This entry gives change in volume per atom and distance to the site's neighbours for 16 point defects in crystals that contain oxygen. The values come from PBEsol calculations in VASP.

```json
[
  {"crystal": "TaVO5", "crystal structure": "Pnma", "defect": "Ti-doped, cell of 28 atoms", "change in volume (%)": 1.331, "mean distance to neighbours (Å)": 1.80},
  {"crystal": "HfO2", "crystal structure": "P4_2/nmc", "defect": "12.5% Si, +3% biaxial strain in the (001) plane", "change in volume (%)": -3.158, "mean distance to neighbours (Å)": 1.71},
  {"crystal": "LiO", "crystal structure": "P-62m", "defect": "Cl-doped, cell of 36 atoms", "change in volume (%)": 21.207, "mean distance to neighbours (Å)": 2.31},
  {"crystal": "TiNbO4", "crystal structure": "Pmma", "defect": "Zr-doped, cell of 24 atoms", "change in volume (%)": 3.094, "mean distance to neighbours (Å)": 2.02},
  {"crystal": "TiO2", "crystal structure": "I4_1/amd", "defect": "Ta-doped, cell of 30 atoms", "change in volume (%)": 1.403, "mean distance to neighbours (Å)": 1.97},
  {"crystal": "LaAuO2", "crystal structure": "P6_3/mmc", "defect": "12.5% Cd", "change in volume (%)": -1.504, "mean distance to neighbours (Å)": 2.37},
  {"crystal": "Y3TiO6", "crystal structure": "P-62m", "defect": "5.56% P", "change in volume (%)": 3.429, "mean distance to neighbours (Å)": 2.29},
  {"crystal": "Li8HfO6", "crystal structure": "R-3", "defect": "16.7% N", "change in volume (%)": 2.896, "mean distance to neighbours (Å)": 2.11},
  {"crystal": "Ni2SiO4", "crystal structure": "spinel", "defect": "B-doped, cell of 28 atoms", "change in volume (%)": -3.473, "mean distance to neighbours (Å)": 1.53},
  {"crystal": "Li2H2SeO5", "crystal structure": "P2_1", "defect": "5% N", "change in volume (%)": 1.033, "mean distance to neighbours (Å)": 1.74},
  {"crystal": "NaCuO", "crystal structure": "I4/mmm", "defect": "Co-doped, cell of 36 atoms", "change in volume (%)": -0.149, "mean distance to neighbours (Å)": 1.77},
  {"crystal": "Ba3Zr2O7", "crystal structure": "I4/mmm", "defect": "7.14% As", "change in volume (%)": 6.038, "mean distance to neighbours (Å)": 2.60},
  {"crystal": "CsClO3", "crystal structure": "R3m", "defect": "S-doped, cell of 35 atoms", "change in volume (%)": 0.218, "mean distance to neighbours (Å)": 1.49},
  {"crystal": "Ba2TiSnO6", "crystal structure": "Amm2", "defect": "8.33% F", "change in volume (%)": 4.486, "mean distance to neighbours (Å)": 2.18},
  {"crystal": "LiTaO3", "crystal structure": "R3c", "defect": "As-doped, cell of 40 atoms", "change in volume (%)": -2.241, "mean distance to neighbours (Å)": 1.88},
  {"crystal": "Mg3Zn5O8", "crystal structure": "Pm", "defect": "Y-doped, cell of 32 atoms", "change in volume (%)": 3.404, "mean distance to neighbours (Å)": 2.13}
]
```

Distance to the site's neighbours and change in volume per atom tend to rise together. Where the distance to the site's neighbours is larger, the change in volume per atom is mostly larger. An example that breaks the trend is LaAuO2 with 12.5% Cd, whose distance to the site's neighbours of 2.37 Å is larger than the 2.02 Å of Zr-doped TiNbO4, but whose change in volume per atom of -1.504 % is smaller than the 3.094 % of Zr-doped TiNbO4.